# Calculated values of maximum zone-centre phonon frequency without LO shift, volume per atom and transverse speed of sound for a set of crystals that contain germanium

For this table we calculated the maximum zone-centre phonon frequency without LO shift, volume per atom and transverse speed of sound of 13 crystals that contain germanium, using MACE-MPA-0 as implemented in MACE 0.3.16.

```
crystal	structure	max. phonon at Γ, no LO shift (cm⁻¹)	volume per atom (Å³)	transverse speed of sound (km/s)
Ge3As4	P31c	255.8	25.31	1.73
Ge7C	Amm2	444.3	20.19	2.42
Ti2Pt2SiGe	Pmn2_1	362.7	15.44	2.77
Cd2Ge2Sb3P	C2	285.8	29.76	1.54
SiGe5Sb8	Pm	294.2	32.13	1.34
Pt3SiGe	Cmcm	287.1	15.91	1.97
TiGe2SnO6	R3m	677.0	13.44	2.15
SiGe2SnO8	Pmmm	848.7	10.04	4.60
Ge2CO6	C2	953.5	11.74	3.15
GeO2	rutile	775.3	9.73	4.67
SiGeO4	F-43m	1115.0	19.18	4.22
Y2SiGeO7	Cm	957.4	13.98	3.45
WSiGe	Fmm2	333.6	14.37	3.79
```

If you sort by transverse speed of sound, GeO2 comes out on top with 4.67 km/s, while SiGe5Sb8 sits at the bottom with 1.34 km/s. There is a general trend in the table for the transverse speed of sound to be lower where the volume per atom is larger. The trend does not hold for SiGeO4 and TiGe2SnO6. SiGeO4 has a larger volume per atom than TiGe2SnO6 (19.18 Å³ and 13.44 Å³). Its transverse speed of sound of 4.22 km/s is still higher than the 2.15 km/s of TiGe2SnO6. Averaged over the 6 crystals that contain oxygen, the transverse speed of sound is 3.71 km/s. For the remaining crystals it is 2.22 km/s.